### Mean nearest-neighbour distance and surface energy for a set of films that contain carbon

Here are calculated values for 11 films that contain carbon, covering mean nearest-neighbour distance and surface energy, obtained with SevenNet-l3i5 using SevenNet.

```json
[
  {"crystal": "Zr2HfCN2(110)", "crystal structure": "I4mm", "film": "4.6 Å", "mean nearest-neighbour distance (Å)": 2.179, "surface energy (J/m²)": 1.28},
  {"crystal": "Hf2Ti2CN(010)", "crystal structure": "Cmmm", "film": "15.3 Å", "mean nearest-neighbour distance (Å)": 2.154, "surface energy (J/m²)": 1.62},
  {"crystal": "Zr2CO(110)", "crystal structure": "P4/mmm", "film": "4.6 Å", "mean nearest-neighbour distance (Å)": 2.267, "surface energy (J/m²)": 1.11},
  {"crystal": "Zr2Hf3C5(010)", "crystal structure": "Immm", "film": "4.6 Å", "mean nearest-neighbour distance (Å)": 2.226, "surface energy (J/m²)": 1.66},
  {"crystal": "ZrHf2CN2(10-10)", "crystal structure": "P-3m1", "film": "8.4 Å", "mean nearest-neighbour distance (Å)": 2.161, "surface energy (J/m²)": 2.55},
  {"crystal": "Ta2Mo2CN(100)", "crystal structure": "I-4m2", "film": "8.7 Å", "mean nearest-neighbour distance (Å)": 2.091, "surface energy (J/m²)": 1.97},
  {"crystal": "HfC(001)", "crystal structure": "rock salt", "film": "13.8 Å", "mean nearest-neighbour distance (Å)": 2.274, "surface energy (J/m²)": 1.95},
  {"crystal": "Hf4CN(100)", "crystal structure": "Cmmm", "film": "3.8 Å", "mean nearest-neighbour distance (Å)": 2.162, "surface energy (J/m²)": 1.66},
  {"crystal": "WSiC2(11-20)", "crystal structure": "P6_3mc", "film": "4.6 Å", "mean nearest-neighbour distance (Å)": 1.896, "surface energy (J/m²)": 2.71},
  {"crystal": "TiVC2(10-10)", "crystal structure": "R-3m", "film": "3.5 Å", "mean nearest-neighbour distance (Å)": 2.028, "surface energy (J/m²)": 2.59},
  {"crystal": "Ca4TeCI2(010)", "crystal structure": "C2/m", "film": "10.4 Å", "mean nearest-neighbour distance (Å)": 2.719, "surface energy (J/m²)": 0.37}
]
```

As a rough rule in this table, the mean nearest-neighbour distance is smaller for crystals whose surface energy is higher, although not every pair follows it. One pair that goes against the trend is HfC(001) and Zr2HfCN2(110). The surface energy is 1.95 J/m² for HfC(001) and 1.28 J/m² for Zr2HfCN2(110), while the mean nearest-neighbour distance is 2.274 Å and 2.179 Å, so the mean nearest-neighbour distance of HfC(001) is larger despite its higher surface energy. Looking at the surface energy, the extremes are WSiC2(11-20) at 2.71 J/m² and Ca4TeCI2(010) at 0.37 J/m².